**Sheets that contain chlorine: maximum atomic spin moment and mean nearest-neighbour distance**

Using SIESTA with AM05, we computed the maximum atomic spin moment and mean nearest-neighbour distance of 7 sheets that contain chlorine. The table summarizes the results.

```json
[
  {"crystal": "FeCl2", "max. spin moment of an atom (μB)": 3.549, "mean nearest-neighbour distance (Å)": 2.442},
  {"crystal": "FeClO", "max. spin moment of an atom (μB)": 3.385, "mean nearest-neighbour distance (Å)": 2.043},
  {"crystal": "TiCrCl6", "max. spin moment of an atom (μB)": 3.199, "mean nearest-neighbour distance (Å)": 2.370},
  {"crystal": "CrCl3", "max. spin moment of an atom (μB)": 2.950, "mean nearest-neighbour distance (Å)": 2.330},
  {"crystal": "VClO", "max. spin moment of an atom (μB)": 1.894, "mean nearest-neighbour distance (Å)": 2.086},
  {"crystal": "TiCl3", "max. spin moment of an atom (μB)": 0.914, "mean nearest-neighbour distance (Å)": 2.406},
  {"crystal": "CoRuCl6", "max. spin moment of an atom (μB)": 0.498, "mean nearest-neighbour distance (Å)": 2.255}
]
```

Of all entries, FeCl2 has the largest mean nearest-neighbour distance, at 2.442 Å, and FeClO the smallest, at 2.043 Å. Comparing maximum atomic spin moment with mean nearest-neighbour distance across the table reveals no clear pattern.